Crystals that contain oxygen: calculated band gaps

For 8 crystals that contain oxygen, the band gaps were calculated with VASP 6.6.1 at the HSE06 level. The results are given in the table. The crystal structures had been relaxed beforehand with rVV10. The mean atomic mass is not a result of the calculations but follows directly from the chemical formula.

| crystal | structure | band gap (eV) | mean atomic mass (u) |
|---|---|---|---|
| Sn5Pb3O8 | P4mm | 0.38 | 83.9 |
| MoO3 | Cmcm | 1.07 | 36.0 |
| SnPbO2 | I-4m2 | 1.18 | 89.5 |
| Ge3Sn5O8 | Cm | 1.37 | 58.7 |
| SnO | Pmn2_1 | 2.19 | 67.4 |
| WMoO6 | Pm | 2.61 | 47.0 |
| CoCuH4O4 | P-1 | 3.52 | 19.1 |
| CO | P2_13 | 7.83 | 14.0 |

Of all entries, CO has the largest band gap and Sn5Pb3O8 the smallest, with 7.83 eV and 0.38 eV respectively. Where the band gap is larger, the mean atomic mass is mostly lower. A departure from this tendency is seen for SnO and MoO3. Although the band gap of SnO (2.19 eV) is larger than that of MoO3 (1.07 eV), its mean atomic mass is higher, at 67.4 u against 36.0 u. The 4 crystals that contain tin have a mean band gap of 1.28 eV, while the mean for the others is 3.76 eV.